Here are the minimum optical phonon frequency and lattice parameter a I got for 7 crystals of space group R3m. All values were calculated in VASP with AM05.

\begin{tabular}{lrr}
\hline
crystal & min. optical phonon at Γ (cm⁻¹) & a (Å) \\
\hline
GeSe & 82.38 & 3.918 \\
CuAgCl2 & 21.45 & 3.855 \\
InTlSeS & 40.47 & 3.944 \\
Al2SbP & 71.84 & 4.111 \\
CdPbTeSe & 52.53 & 4.295 \\
GeS & 103.31 & 3.758 \\
GaTlSeS & 42.20 & 3.717 \\
\hline
\end{tabular}

I could not see any clear link between the lattice parameter a and the minimum optical phonon frequency in these results. The minimum optical phonon frequency ranged from 21.45 cm⁻¹ for CuAgCl2 up to 103.31 cm⁻¹ for GeS.